### Table of density of states near the Fermi level and change in volume per atom: hafnium-doped crystals

The table below lists the density of states near the Fermi level and change in volume per atom of 13 hafnium-doped crystals. I calculated all values with HISS in the unnamed plane-wave code.

```
crystal   crystal structure                      defect  DOS within 0.4 eV of the Fermi level (states/eV per atom)  change in volume (%)
YZrN2                  R-3m  Hf-doped, cell of 28 atoms                                                      0.173                 -0.21
TiPt3              P6_3/mmc  Hf-doped, cell of 32 atoms                                                      0.201                  0.96
Ti2AlC             P6_3/mmc  Hf-doped, cell of 32 atoms                                                      0.257                  1.43
Nb2GaC             P6_3/mmc  Hf-doped, cell of 32 atoms                                                      0.303                  0.69
AlNi              CsCl type  Hf-doped, cell of 32 atoms                                                      0.343                  4.66
W2B                  I4/mcm  Hf-doped, cell of 24 atoms                                                      0.360                  1.43
TiCr2           cubic Laves  Hf-doped, cell of 24 atoms                                                      0.373                  1.51
Ti5Si3             P6_3/mcm  Hf-doped, cell of 48 atoms                                                      0.382                  0.97
Ti3Pd5               P4/mmm  Hf-doped, cell of 32 atoms                                                      0.415                  1.12
Ti5Sn3             P6_3/mcm  Hf-doped, cell of 32 atoms                                                      0.445                  0.79
Ti3Au                 Pm-3n  Hf-doped, cell of 32 atoms                                                      0.612                  1.13
NbRu3            Cu3Au type  Hf-doped, cell of 32 atoms                                                      0.806                  0.62
Sc9ZrIn2             P4/mmm  Hf-doped, cell of 24 atoms                                                      0.901                 -0.49
```

I looked for a connection between the change in volume per atom and the density of states near the Fermi level but see none that is clear. Among these crystals, the density of states near the Fermi level of Hf-doped Sc9ZrIn2 is highest, at 0.901 states/eV per atom, while that of Hf-doped YZrN2 is lowest, at 0.173 states/eV per atom.